**Table of effective hole mass and minimum direct gap for crystals that contain oxygen**

The table below lists the effective hole mass and minimum direct gap of 11 crystals that contain oxygen, calculated with PBE+D3(BJ) in VASP 6.6.1. The crystal structures were relaxed beforehand with PBE.

| crystal | structure | hole mass (mₑ) | minimum direct gap (eV) |
|---|---|---|---|
| Cu7AuO4 | C2/m | 0.55 | 0.35 |
| AlGaO3 | R-3c | 0.77 | 2.84 |
| AlBiO3 | R-3c | 1.03 | 2.70 |
| KCu7O4 | C2/m | 1.09 | 0.78 |
| LaLuAl2O6 | I-42m | 1.11 | 3.87 |
| LaAlO3 | R-3c | 1.65 | 4.09 |
| AlInO3 | R-3c | 1.76 | 2.04 |
| SiCO4 | C222_1 | 2.01 | 6.26 |
| BaSrLi8B4O12 | Cmmm | 2.36 | 4.07 |
| SnSiO4 | C222_1 | 3.94 | 2.96 |
| SrLi8MgB4O12 | P2/m | 5.52 | 4.65 |

The largest effective hole mass in the table belongs to SrLi8MgB4O12, with 5.52 mₑ. The smallest belongs to Cu7AuO4, with 0.55 mₑ. Crystals with a larger minimum direct gap tend to have a larger effective hole mass as well. An exception: LaAlO3 has a larger minimum direct gap than SnSiO4 (4.09 eV and 2.96 eV), but the effective hole mass of LaAlO3, 1.65 mₑ, is smaller than that of SnSiO4, 3.94 mₑ. The 5 crystals that contain aluminium have a mean effective hole mass of 1.26 mₑ. The others have a mean of 2.58 mₑ.